Using r2SCAN as implemented in the unnamed code, we obtain the elastic constant C44, density and longitudinal speed of sound of 9 crystals of space group R32, shown in the table.

| crystal | C44 (GPa) | density (g/cm³) | longitudinal speed of sound (km/s) |
|---|---|---|---|
| TaNb2N3 | 235 | 10.45 | 7.95 |
| W5Mo3 | 168 | 15.61 | 5.46 |
| Ta3Al2W3 | 108 | 14.63 | 4.85 |
| ScAlO3 | 108 | 3.96 | 9.64 |
| Nb3Al2W3 | 104 | 11.25 | 5.41 |
| AlInO3 | 88 | 5.98 | 7.55 |
| Ti3Al2Mo3 | 68 | 6.42 | 6.26 |
| Ti3Ta3Al2 | 67 | 9.07 | 4.89 |
| Ti3W5 | 65 | 13.65 | 4.60 |

In most cases, the crystal with the higher longitudinal speed of sound has the lower density. TaNb2N3 departs from this trend: its longitudinal speed of sound is higher than that of Ti3Al2Mo3 (7.95 km/s against 6.26 km/s), yet its density is higher (10.45 g/cm³ against 6.42 g/cm³). W5Mo3 has the highest density in the table (15.61 g/cm³), and ScAlO3 has the lowest density (3.96 g/cm³).